**Crystals that contain magnesium: calculated phonon-limited electron mobility at 300 K and linear thermal expansion coefficient at 300 K**

For 13 crystals that contain magnesium, we calculated the phonon-limited electron mobility at 300 K and linear thermal expansion coefficient at 300 K with PBEsol, using Quantum ESPRESSO, and the results are collected in the table below. The mobility also draws on other calculations: HSE06 bands from VASP, and GGA electron–phonon couplings from Quantum ESPRESSO.

```
crystal,electron mobility at 300 K (cm²/(V s)),linear thermal expansion at 300 K (×10⁻⁶/K)
MgTe (rock salt),223.54,18.66
MgSe (rock salt),147.62,16.57
MgS (rock salt),140.42,15.04
MgZnTe2 (P-4m2),671.28,5.72
MgZnSe2 (P3m1),458.38,5.56
MgGeN2 (R3m),888.29,5.41
MgO (wurtzite),105.21,4.71
MgSe (zinc blende),300.55,4.60
MgS (zinc blende),212.39,4.56
MgZnO2 (P-4m2),190.56,4.47
MgCdS2 (R3m),269.72,4.37
MgCdSeS (P3m1),271.19,3.88
MgTe (zinc blende),442.42,3.80
```

The linear thermal expansion coefficient at 300 K does not follow the phonon-limited electron mobility at 300 K in any evident way across this set.